# Computed maximum shift of a host atom and defect formation energy for carbon interstitials

Runs in UPET with PET-OMat-S gave the maximum shift of a host atom and defect formation energy of the 7 carbon interstitials listed in the table.

| crystal | crystal structure | defect | max. shift of a host atom (Å) | defect formation energy (eV) |
|---|---|---|---|---|
| ZrTa2C3 | Pmmn | C interstitial, cell of 25 atoms | 0.4 | 4.54 |
| PdSbSe | P2_13 | C interstitial, cell of 25 atoms | 0.9 | 3.84 |
| CaGa2 | P6_3/mmc | C interstitial, cell of 25 atoms | 0.8 | 2.03 |
| TiNbAl2Ru4 | R-3m | C interstitial, cell of 33 atoms | 0.4 | 1.41 |
| Co23B6 | Fm-3m | C interstitial, cell of 30 atoms | 0.5 | 1.07 |
| CrAlMo | I4mm | C interstitial, cell of 28 atoms | 0.6 | 0.25 |
| Nb | bcc | C interstitial, cell of 33 atoms | 0.4 | -0.55 |

Comparing the defect formation energy with the maximum shift of a host atom gave no clear pattern for this set. Of the crystals in the table, the C interstitial in ZrTa2C3 had the highest defect formation energy (4.54 eV) and the C interstitial in Nb the lowest defect formation energy (-0.55 eV).